Table of effective hole mass, volume per atom, effective electron mass and band gap for crystals of three elements

I used Quantum ESPRESSO with PBE to calculate the effective hole mass, volume per atom, effective electron mass and band gap for 9 crystals of three elements. The table gives the values I obtained.

| crystal | structure | hole mass (mₑ) | volume per atom (Å³) | electron mass (mₑ) | band gap (eV) |
|---|---|---|---|---|---|
| Zn4Te3Se | R3m | 0.182 | 27.969 | 0.084 | 0.612 |
| Zn4BeSe5 | I-4m2 | 0.267 | 22.189 | 0.120 | 1.505 |
| AlB5P6 | Cm | 0.305 | 13.113 | 0.318 | 0.986 |
| Al4AsP3 | R3m | 0.334 | 21.503 | 0.333 | 1.347 |
| MgZn3O4 | P-43m | 0.623 | 12.292 | 0.209 | 1.304 |
| La4S5O | Cm | 0.733 | 25.835 | 0.983 | 2.128 |
| ScAlO3 | R-3c | 0.931 | 9.665 | 2.110 | 3.979 |
| KBaI3 | Pnma | 1.122 | 51.125 | 0.334 | 3.886 |
| Li4S3O | P3m1 | 1.196 | 14.631 | 0.555 | 0.545 |

At the top of the range for effective electron mass is ScAlO3 with 2.110 mₑ, and at the bottom is Zn4Te3Se with 0.084 mₑ. Crystals with a larger effective hole mass mostly have a larger effective electron mass as well, though this is a tendency and not a strict rule.

I noticed at least one case that does not fit. With 1.122 mₑ, the effective hole mass of KBaI3 is larger than the 0.733 mₑ of La4S5O, but the effective electron mass of KBaI3 is smaller, at 0.334 mₑ against 0.983 mₑ. The mean effective electron mass is 0.964 mₑ among the 4 crystals that contain oxygen and 0.238 mₑ among those that do not.